## Project table of crystals that contain aluminium with band gap and volume per atom

For this entry we calculated the band gap and volume per atom of 7 crystals that contain aluminium, using PBE+D3(BJ) as implemented in the unnamed plane-wave code. The mean atomic mass is not a calculated result. It follows directly from the formula.

```
crystal                band gap (eV)  volume per atom (Å³)  mean atomic mass (u)
Hf2AlPd3Cl2 (I-4m2)              0.0                  19.8                 96.77
KAlTe2 (Amm2)                    0.0                  31.2                 80.32
Al3B5Sb8 (P3m1)                  0.0                  19.9                 69.32
Al6In2Te2Se3S3 (P3m1)            0.8                  25.9                 61.24
AlBAs2 (P-3m1)                   0.0                  17.4                 46.91
AlBP2 (Imm2)                     0.0                  17.7                 24.93
AlN (rock salt)                  4.7                   8.2                 20.49
```

- Crystals with a larger volume per atom tend to have a higher mean atomic mass as well, though this is a tendency and not a strict rule.
- Take Al6In2Te2Se3S3 (volume per atom 25.9 Å³, mean atomic mass 61.24 u) and Hf2AlPd3Cl2 (volume per atom 19.8 Å³, mean atomic mass 96.77 u). The first has the larger volume per atom, but its mean atomic mass is lower, which goes against the trend.
- The largest volume per atom belongs to KAlTe2, with 31.2 Å³, and the smallest volume per atom to AlN, with 8.2 Å³.